Computed density of states near the Fermi level, net spin moment per atom and work function of films with (0001) faces

For 7 films with (0001) faces the density of states near the Fermi level, net spin moment per atom and work function were computed with LDA, using GPAW 26.7.0, and the results are listed below. For the structures themselves, a relaxation with PBEsol was done first, and these calculations start from it.

| crystal | crystal structure | film | DOS within 0.2 eV of the Fermi level (states/eV per atom) | net moment per atom (μB) | work function (eV) |
|---|---|---|---|---|---|
| CoNiPt(0001) | – | 12 Å, Pt at the surface | 1.149 | 0.9 | 5.553 |
| Co(0001) | P6_3/mmc | 4.0 Å | 0.792 | 1.6 | 5.366 |
| LiFe6Ge4(0001) | R-3m | 12.8 Å | 0.778 | 0.9 | 4.965 |
| CoNi2(0001) | – | 12 Å, Ni at the surface | 1.319 | 1.0 | 5.294 |
| Ni(0001) | hcp | 18.1 Å | 1.982 | 0.6 | 5.500 |
| FeCo2(0001) | – | 12 Å, Co at the surface | 1.613 | 1.7 | 5.436 |
| Ni2Au(0001) | – | 12 Å, Au at the surface | 1.446 | 0.4 | 5.373 |

Of all the entries, FeCo2(0001) comes out with the largest net spin moment per atom (1.7 μB) and Ni2Au(0001) with the smallest (0.4 μB). In this table there is no clear relation between the net spin moment per atom and the density of states near the Fermi level. The 4 crystals that contain nickel have a mean net spin moment per atom of 0.7 μB, while the rest average 1.4 μB.